## Calculated work function and density of states near the Fermi level for films that contain molybdenum

We report the work function and density of states near the Fermi level of 15 films that contain molybdenum. Each value was calculated with LDA, as implemented in GPAW 26.7.0. All structures used here were relaxed beforehand with PBEsol.

```
crystal        crystal structure                    film  work function (eV)  DOS within 0.2 eV of the Fermi level (states/eV per atom)
Mo3S2O4(111)                   –   8 Å, S at the surface                5.70                                                       0.72
CdMo6Sn(0001)                  –  9 Å, Cd at the surface                5.23                                                       0.91
MoB4(110)                   Immm                   5.1 Å                5.22                                                       0.39
GaMo6Sn(0001)                  –  9 Å, Ga at the surface                5.10                                                       0.74
WMo(010)                    Cmmm                   6.7 Å                5.01                                                       0.91
MoP(10-10)             NiAs type                  11.1 Å                5.00                                                       0.54
Mo6SiSn(0001)                  –  9 Å, Si at the surface                4.99                                                       0.53
WMo2(010)                      –  9 Å, Mo at the surface                4.95                                                       0.94
Mo3Sn(0001)                    –  9 Å, Sn at the surface                4.82                                                       0.48
WMoN2(100)                  Imm2                   8.5 Å                4.70                                                       0.56
WMoN(110)                 I4_1md                   7.5 Å                4.57                                                       0.62
W2Mo(001)                 I4/mmm                  18.9 Å                4.40                                                       0.80
TiMo6(100)                  C2/m                   8.9 Å                4.34                                                       0.73
AlMoSi(0001)              P3_212                  11.0 Å                4.34                                                       0.66
Ti3MoCN(010)                Imm2                   6.3 Å                3.80                                                       0.67
```

In this table, the density of states near the Fermi level and the work function vary largely independently of each other.